**Calculated surface energy and density of states near the Fermi level of films with (110) faces**

Values of surface energy and density of states near the Fermi level are given for 14 films with (110) faces. All were obtained from LDA calculations performed with CP2K.

```
crystal,crystal structure,film,surface energy (J/m²),DOS within 0.2 eV of the Fermi level (states/eV per atom)
TiN(110),rock salt,4.5 Å,3.5,0.54
Fe3CoB2(110),Fmm2,5.3 Å,3.4,0.82
Co(110),fcc,3.7 Å,3.2,1.47
CoNiMo2(110),Pmmm,6.5 Å,3.1,1.26
TiVSi4(110),F222,4.0 Å,2.2,0.63
CoSi2(110),fluorite,7.5 Å,2.1,0.64
Al2CoCu(110),P4/mmm,4.0 Å,2.0,0.84
AlNi(110),CsCl type,16.2 Å,1.9,0.43
TiAg(110),P4/nmm,4.1 Å,1.9,1.25
ZnCo2Ge(110),Heusler,4.0 Å,1.8,1.43
V2CN(110),P4/mmm,6.2 Å,1.7,0.83
YMg(110),CsCl type,10.8 Å,1.1,1.19
LaC2(110),I4/mmm,16.8 Å,0.8,0.31
MgIn(110),P4/mmm,9.3 Å,0.7,0.44
```

No clear relation between the surface energy and the density of states near the Fermi level is apparent in the table. The highest and lowest values of the density of states near the Fermi level are those of Co(110) (1.47 states/eV per atom) and LaC2(110) (0.31 states/eV per atom).